Calculated values of electron affinity, band gap and ionisation energy across sheets that contain zinc

The table below lists the calculated electron affinity, band gap and ionisation energy of 8 sheets that contain zinc. All values were obtained with HSE06 in VASP. The crystal structures used here had been relaxed beforehand with a different method, PBE.

```
crystal      electron affinity (eV)  band gap (eV)  ionisation energy (eV)
ZnO                           3.016            2.2                   5.226
Zn3GeTeSe2S                   3.425            2.1                   5.507
ZnSn2O3                       2.541            3.0                   5.511
ZnS                           2.930            3.8                   6.763
ZnHgI4                        4.018            2.9                   6.964
ZnHgCl4                       4.601            3.8                   8.400
MgZnCd2Cl8                    3.328            5.6                   8.897
ZnCdF4                        4.339            6.2                  10.532
```

Among these crystals, ZnCdF4 has the largest band gap at 6.2 eV, while Zn3GeTeSe2S has the smallest at 2.1 eV. In general, the band gap is larger where the ionisation energy is higher, although the trend is not strict. Compare Zn3GeTeSe2S with ZnO. The ionisation energy is higher for Zn3GeTeSe2S (5.507 eV against 5.226 eV), but the band gap of Zn3GeTeSe2S is smaller (2.1 eV against 2.2 eV).